## The density of states near the Fermi level, density and volume per atom of crystals that contain zirconium from calculations

For 13 crystals that contain zirconium, we compute the density of states near the Fermi level, density and volume per atom with revPBE, using Quantum ESPRESSO, and collect the results in the table below. We obtain the mean atomic mass from the formula, not from the calculations.

```json
[
  {"crystal": "Zr3Hf (Cu3Au type)", "DOS within 0.2 eV of the Fermi level (states/eV per atom)": 1.529, "density (g/cm³)": 8.0, "volume per atom (Å³)": 23.476, "mean atomic mass (u)": 113.0},
  {"crystal": "ZrS (rock salt)", "DOS within 0.2 eV of the Fermi level (states/eV per atom)": 0.671, "density (g/cm³)": 5.7, "volume per atom (Å³)": 18.070, "mean atomic mass (u)": 61.6},
  {"crystal": "ZrPtRuSi2 (I-4m2)", "DOS within 0.2 eV of the Fermi level (states/eV per atom)": 0.389, "density (g/cm³)": 9.3, "volume per atom (Å³)": 15.902, "mean atomic mass (u)": 88.7},
  {"crystal": "ZrNiRuSi2 (I-4m2)", "DOS within 0.2 eV of the Fermi level (states/eV per atom)": 0.497, "density (g/cm³)": 6.9, "volume per atom (Å³)": 14.827, "mean atomic mass (u)": 61.4},
  {"crystal": "ZrN (rock salt)", "DOS within 0.2 eV of the Fermi level (states/eV per atom)": 0.341, "density (g/cm³)": 7.1, "volume per atom (Å³)": 12.232, "mean atomic mass (u)": 52.6},
  {"crystal": "Zr3Al (Cu3Au type)", "DOS within 0.2 eV of the Fermi level (states/eV per atom)": 0.767, "density (g/cm³)": 5.9, "volume per atom (Å³)": 21.316, "mean atomic mass (u)": 75.2},
  {"crystal": "Zr6SiSnB (P-6)", "DOS within 0.2 eV of the Fermi level (states/eV per atom)": 0.691, "density (g/cm³)": 6.5, "volume per atom (Å³)": 20.100, "mean atomic mass (u)": 78.3},
  {"crystal": "ZrO (rock salt)", "DOS within 0.2 eV of the Fermi level (states/eV per atom)": 0.531, "density (g/cm³)": 7.2, "volume per atom (Å³)": 12.322, "mean atomic mass (u)": 53.6},
  {"crystal": "Zr3Si (Cu3Au type)", "DOS within 0.2 eV of the Fermi level (states/eV per atom)": 1.016, "density (g/cm³)": 6.2, "volume per atom (Å³)": 20.294, "mean atomic mass (u)": 75.4},
  {"crystal": "ZrHfC2 (P4/mmm)", "DOS within 0.2 eV of the Fermi level (states/eV per atom)": 0.139, "density (g/cm³)": 9.4, "volume per atom (Å³)": 12.944, "mean atomic mass (u)": 73.4},
  {"crystal": "ZrRu (CsCl type)", "DOS within 0.2 eV of the Fermi level (states/eV per atom)": 0.304, "density (g/cm³)": 9.0, "volume per atom (Å³)": 17.678, "mean atomic mass (u)": 96.1},
  {"crystal": "ZrC (rock salt)", "DOS within 0.2 eV of the Fermi level (states/eV per atom)": 0.153, "density (g/cm³)": 6.5, "volume per atom (Å³)": 13.150, "mean atomic mass (u)": 51.6},
  {"crystal": "ZrHf (WC type)", "DOS within 0.2 eV of the Fermi level (states/eV per atom)": 0.904, "density (g/cm³)": 9.6, "volume per atom (Å³)": 23.387, "mean atomic mass (u)": 134.9}
]
```

At 1.529 states/eV per atom, the density of states near the Fermi level of Zr3Hf is the highest density of states near the Fermi level in the table. The lowest density of states near the Fermi level belongs to ZrHfC2, with 0.139 states/eV per atom. As a rule, the table shows a larger volume per atom for crystals whose density of states near the Fermi level is higher. Compared with ZrRu, ZrO goes against the trend. It has a higher density of states near the Fermi level, 0.531 states/eV per atom instead of 0.304 states/eV per atom, and still its volume per atom of 12.322 Å³ is smaller than the 17.678 Å³ of ZrRu.